## Calculated substitution energy, change in volume per atom and distance to the site's neighbours for germanium-doped crystals

Below are substitution energy, change in volume per atom and distance to the site's neighbours of 9 germanium-doped crystals. All values were calculated with MACE-MPA-0+D3(BJ) using MACE.

```json
[
  {"crystal": "Sb2Te2S", "crystal structure": "P1", "defect": "Ge-doped, cell of 30 atoms", "substitution energy (eV)": 0.018, "change in volume (%)": -1.23, "mean distance to neighbours (Å)": 2.4811},
  {"crystal": "AlGa3In2SbAs5", "crystal structure": "Cm", "defect": "Ge-doped, cell of 36 atoms", "substitution energy (eV)": 0.308, "change in volume (%)": -1.27, "mean distance to neighbours (Å)": 2.5403},
  {"crystal": "AlInO3", "crystal structure": "R32", "defect": "Ge-doped, cell of 40 atoms", "substitution energy (eV)": 0.326, "change in volume (%)": -1.65, "mean distance to neighbours (Å)": 1.9772},
  {"crystal": "Al2Ga4InSb7", "crystal structure": "Cm", "defect": "Ge-doped, cell of 28 atoms", "substitution energy (eV)": 0.779, "change in volume (%)": 0.17, "mean distance to neighbours (Å)": 2.6974},
  {"crystal": "GaSe", "crystal structure": "P6_3/mmc", "defect": "Ge-doped, −0.8% biaxial strain in the (0001) plane, cell of 32 atoms", "substitution energy (eV)": 0.942, "change in volume (%)": -0.10, "mean distance to neighbours (Å)": 2.4739},
  {"crystal": "GaInSe2", "crystal structure": "P-3m1", "defect": "Ge-doped, −1.2% biaxial strain in the (0001) plane, cell of 32 atoms", "substitution energy (eV)": 0.948, "change in volume (%)": -0.10, "mean distance to neighbours (Å)": 2.5392},
  {"crystal": "Ga3InSe3S", "crystal structure": "P3m1", "defect": "Ge-doped, cell of 32 atoms", "substitution energy (eV)": 0.956, "change in volume (%)": -0.64, "mean distance to neighbours (Å)": 2.5343},
  {"crystal": "Al4Te2SeS", "crystal structure": "P3m1", "defect": "Ge-doped, cell of 32 atoms", "substitution energy (eV)": 1.007, "change in volume (%)": 0.49, "mean distance to neighbours (Å)": 2.5023},
  {"crystal": "AlGa3O6", "crystal structure": "R3", "defect": "Ge-doped, cell of 40 atoms", "substitution energy (eV)": 3.901, "change in volume (%)": 0.84, "mean distance to neighbours (Å)": 1.9276}
]
```

Crystals with a higher substitution energy mostly have a larger change in volume per atom as well. Ge-doped Ga3InSe3S and Ge-doped Al2Ga4InSb7 go against this: Ge-doped Ga3InSe3S has the higher substitution energy (0.956 eV against 0.779 eV), yet its change in volume per atom is smaller, −0.64 % against 0.17 %. 3 entries contain antimony. Their substitution energy averages 0.368 eV, compared with 1.347 eV for the others. The substitution energy is highest for Ge-doped AlGa3O6 at 3.901 eV and lowest for Ge-doped Sb2Te2S at 0.018 eV. These are neutral defects, and their energies use the pure elements as the source and sink of atoms.